Calculated volume per atom, density and formation energy for crystals that contain silicon

For 20 crystals that contain silicon we now have volume per atom, density and formation energy, calculated at the r2SCAN level in VASP. They are all in the table.

```
crystal      structure  volume per atom (Å³)  density (g/cm³)  formation energy (eV/atom)
Ta3SiGe4         P-43m                 24.13            7.412                       0.845
TaSi3Ge4         P-43m                 22.61            5.102                       0.408
SiGeC4N8         P-43m                 21.97            1.408                      -0.042
Si3Ge              R3m                 20.70            3.147                       0.009
Si5Ge            I-4m2                 20.53            2.872                       0.006
Cu4SiSn3P8          C2                 20.13            4.569                      -0.071
Si4Ge3Pb2C3       P3m1                 18.61            5.804                       0.608
HfTi2WSi4         Pmm2                 15.59            7.595                      -0.306
Pt4SiGe          P-6m2                 15.36           15.877                      -0.316
TiTaSi2           Pmm2                 15.28            7.742                      -0.364
TiTaW2Si4         Pmm2                 15.10            9.744                      -0.184
HfTiMo2Si4          Pm                 14.89            7.397                      -0.477
NiIr2RuSi8        Cmmm                 14.62            7.279                      -0.423
Zn3SiO            Imma                 14.58            5.471                      -0.261
Si2Sb3AsO14         P3                 14.16            4.224                      -1.686
TiW2MoSi5           Cm                 13.99            8.598                      -0.285
NbWSi4            Cmmm                 13.98            7.704                      -0.368
HfCoNiSi2         C2/m                 13.17            8.884                      -0.728
Ti2Co3PtSi2         Pm                 12.79            8.501                      -0.385
Ti2CrSiC4         P3m1                 11.91            3.901                      -0.128
```

On the whole, crystals with a larger volume per atom also have a higher formation energy, though not every pair follows this. HfTiMo2Si4 and Ti2CrSiC4 don't fit this. The volume per atom of HfTiMo2Si4 is larger (14.89 Å³ vs. 11.91 Å³), but its formation energy of -0.477 eV/atom is lower than the -0.128 eV/atom of Ti2CrSiC4. Of all crystals in the table, Ta3SiGe4 has the largest volume per atom (24.13 Å³) and Ti2CrSiC4 the smallest volume per atom (11.91 Å³). Si2Sb3AsO14 and TiW2MoSi5 sit side by side in volume per atom, at 14.16 Å³ and 13.99 Å³, but come apart in formation energy, at -1.686 eV/atom and -0.285 eV/atom.